**Density of states near the Fermi level and Fermi velocity across elemental crystals**

This brief covers 17 elemental crystals. Their density of states near the Fermi level and Fermi velocity, as listed in the table, were calculated with PBEsol in Quantum ESPRESSO 7.5. All calculations start from geometries previously relaxed with PBE.

| crystal | structure | DOS within 0.2 eV of the Fermi level (states/eV per atom) | mean Fermi velocity (×10⁵ m/s) |
|---|---|---|---|
| In | bcc | 0.47 | 14.490 |
| In | I4/mmm | 0.46 | 14.489 |
| Ag | R-3m | 0.28 | 13.188 |
| Mg | bcc | 0.43 | 11.342 |
| Cu | fcc | 0.31 | 10.678 |
| Mg | R-3m | 0.40 | 10.255 |
| K | bcc | 0.74 | 8.365 |
| Mo | bcc | 0.62 | 7.827 |
| Rh | fcc | 1.36 | 5.890 |
| Nb | bcc | 1.54 | 5.532 |
| Cs | hcp | 1.24 | 4.973 |
| Pt | hcp | 1.97 | 3.613 |
| Zr | hcp | 1.04 | 2.839 |
| Pd | fcc | 2.26 | 2.778 |
| Ti | hcp | 1.10 | 2.692 |
| Pd | hcp | 2.43 | 2.194 |
| Ni | hcp | 2.04 | 2.131 |

Of all entries, the Fermi velocity is highest for In (bcc), at 14.490 ×10⁵ m/s, and lowest for Ni, at 2.131 ×10⁵ m/s. The table shows density of states near the Fermi level and Fermi velocity moving in opposite directions: where the density of states near the Fermi level is higher, the Fermi velocity is mostly lower. In (bcc) and Cu run against this tendency. The density of states near the Fermi level of In (bcc) is higher (0.47 states/eV per atom against 0.31 states/eV per atom), yet its Fermi velocity is higher (14.490 ×10⁵ m/s against 10.678 ×10⁵ m/s).